Calculated band gap and mean nearest-neighbour distance for sheets that contain tellurium

What this table holds is the band gap and mean nearest-neighbour distance of 13 sheets that contain tellurium. None of it is measured: every value comes from HSE06 calculations run in VASP 6.6.1.

| crystal | band gap (eV) | mean nearest-neighbour distance (Å) |
|---|---|---|
| GeTeSe | 0.0 | 2.64 |
| Nb2TeS3 | 0.0 | 2.51 |
| InSnBiTe4 | 0.6 | 3.04 |
| Ge2Bi2Te5 | 1.3 | 3.01 |
| In2Si2Te5S | 1.4 | 2.46 |
| Mo2Te3Se | 1.7 | 2.61 |
| Mo4Te5Se2S | 1.7 | 2.55 |
| Mo2Te2SeS | 1.8 | 2.51 |
| Mo2TeS3 | 2.0 | 2.44 |
| Mo4TeSe2S5 | 2.1 | 2.43 |
| W2TeS3 | 2.1 | 2.44 |
| InSiTeS2 | 2.3 | 2.31 |
| In2Si2TeS5 | 2.5 | 2.27 |

Looking across the table, a larger mean nearest-neighbour distance tends to come with a smaller band gap. The tendency does not hold for every pair. Ge2Bi2Te5 has the larger mean nearest-neighbour distance (3.01 Å against 2.51 Å for Nb2TeS3), yet its band gap of 1.3 eV is larger than that of Nb2TeS3, at 0.0 eV. InSnBiTe4 comes out with the largest mean nearest-neighbour distance in the table, 3.04 Å, while In2Si2TeS5 has the smallest, 2.27 Å.